For 11 crystals of two elements I computed Young's modulus, band gap, Poisson's ratio and bulk modulus at the rVV10 level in the unnamed code. The table gives the values.

```
crystal  structure  Young's modulus (GPa)  band gap (eV)  Poisson's ratio  bulk modulus (GPa)
Te2C          Pa-3                      9          1.045           0.3570                10.6
PbBr2         P3m1                     20          2.224           0.3230                18.6
CuI2      P4_2/nmc                     19          0.000           0.3612                22.9
Ga2S5         C2/m                     37          1.229           0.2520                24.6
VCl2          C2/m                     37          1.392           0.2803                27.9
ThS3        P2_1/m                     45          1.768           0.2933                36.5
GeSe           R3m                     56          0.534           0.2532                37.6
NbSe2     P6_3/mmc                     49          0.000           0.3209                45.7
MoSe2    CdI2 type                     68          0.000           0.2639                47.7
BN           P-6m2                    227          4.292           0.2221               136.0
BN       rock salt                    659          0.985           0.1898               353.9
```

Averaged over the 3 crystals that contain selenium, the band gap is 0.178 eV, against 1.617 eV for the remaining ones. I see no clear relation between the band gap and the Poisson's ratio in this table.